### On the mean nearest-neighbour distance, formation energy and density of states near the Fermi level of crystals of space group P6_3/mmc

The following table gives the mean nearest-neighbour distance, formation energy and density of states near the Fermi level of 15 crystals of space group P6_3/mmc. Every value in it was calculated with PBEsol in VASP.

| crystal | mean nearest-neighbour distance (Å) | formation energy (eV/atom) | DOS within 0.2 eV of the Fermi level (states/eV per atom) |
|---|---|---|---|
| LiSmO2 | 1.9187 | -2.6203 | 1.4 |
| NaNiO2 | 1.9934 | -0.8746 | 0.6 |
| CoPtSi | 2.4079 | -0.4970 | 0.6 |
| Ni2Pd | 2.4119 | 0.1825 | 2.0 |
| Zr2TaC | 2.4784 | -0.3197 | 0.9 |
| NiCu3 | 2.4895 | 0.0196 | 0.5 |
| NiTe | 2.5809 | -0.1714 | 0.6 |
| Zr2InSi | 2.7209 | -0.4633 | 0.6 |
| PbSbS2 | 2.7412 | -0.0985 | 0.3 |
| MgTi2 | 2.7417 | 0.2970 | 1.8 |
| Ag3Pd | 2.8125 | -0.0420 | 0.3 |
| Sc2Ga | 2.8378 | -0.5164 | 1.4 |
| Ag3Sn | 2.9205 | -0.0454 | 0.3 |
| BaZrTe3 | 3.0645 | -1.1800 | 0.4 |
| BaSn3 | 3.2129 | -0.5455 | 0.4 |

At one end of the range in formation energy stands MgTi2 with 0.2970 eV/atom, at the other LiSmO2 with -2.6203 eV/atom. I can make out no clear relation between mean nearest-neighbour distance and formation energy in this table.